Computed maximum atomic spin moment and band gap of crystals that contain manganese

For 10 crystals that contain manganese, the maximum atomic spin moment and band gap given here were computed at the PBEsol level using GPAW. The crystal structures used here had previously been relaxed with r2SCAN.

```
crystal,structure,max. spin moment of an atom (μB),band gap (eV)
MnCu4HgGe2Te8,Amm2,4.1,0.00
Li7Mn4CoO12,C2,3.4,0.00
MnCo2Ge,Heusler,2.9,0.00
Mn2TeSe,P4/mmm,4.1,0.22
Mn3BeSe4,P-43m,4.3,0.34
MnSeO4,Cmcm,4.4,0.38
MnCdTe2,Cm,4.2,1.05
MnBe3Se4,P-43m,4.1,1.37
MnH4Br2O2,C2/m,4.4,1.90
MnCO3,R-3c,4.4,2.16
```

Taken as a whole, the entries with a larger maximum atomic spin moment also show a larger band gap in most cases. A case that does not fit is the comparison of Mn3BeSe4 (maximum atomic spin moment 4.3 μB, band gap 0.34 eV) with MnBe3Se4 (maximum atomic spin moment 4.1 μB, band gap 1.37 eV), where the larger maximum atomic spin moment is accompanied by a smaller band gap.

Band gaps calculated with PBEsol are usually smaller than measured ones. Calculations of this kind do not show whether all of these crystals can be made, and some of them exist only on paper.